# Computed c-axis Drude plasma energy and formation energy across crystals of space group P4/mmm

All 7 crystals of space group P4/mmm in the table were run with PBEsol in VASP 6.6.1, and the columns give c-axis Drude plasma energy and formation energy.

| crystal | c-axis Drude plasma energy (eV) | formation energy (eV/atom) |
|---|---|---|
| In2CoCu | 5.4 | 0.093 |
| NbRuMo2 | 6.2 | 0.048 |
| TiNb3 | 6.8 | 0.028 |
| TiW3 | 6.9 | -0.051 |
| Ti3In | 2.3 | -0.117 |
| In2Au | 6.5 | -0.135 |
| TaAl3Ni2 | 4.8 | -0.542 |

In this table, formation energy and c-axis Drude plasma energy don't appear to be related in any clear way. For TaAl3Ni2 the formation energy is -0.542 eV/atom, the lowest in the set, whereas In2CoCu reaches 0.093 eV/atom, the highest.